The table below lists the density and lattice parameter a of 8 crystals of space group P-62m that contain nitrogen, which I calculated with r2SCAN in VASP. The mean atomic mass in the table is not a calculated result. It follows from the formula.

| crystal | mean atomic mass (u) | density (g/cm³) | a (Å) |
|---|---|---|---|
| Ba2H3NO6 | 32 | 4.07 | 6.933 |
| Sr2H3NO6 | 24 | 3.57 | 6.598 |
| Ca2H3NO6 | 16 | 2.77 | 6.330 |
| ZrNb2N3 | 53 | 7.85 | 5.281 |
| Nb2RuN3 | 55 | 8.54 | 5.189 |
| Ta5VN6 | 87 | 12.92 | 5.164 |
| Hf3W2MoN6 | 90 | 13.88 | 5.119 |
| TaNb4VN6 | 57 | 9.06 | 5.060 |

On the whole, the lattice parameter a is smaller where the density is higher. An exception is Ba2H3NO6: its density is higher than that of Ca2H3NO6 (4.07 g/cm³ against 2.77 g/cm³), yet its lattice parameter a is larger (6.933 Å against 6.330 Å).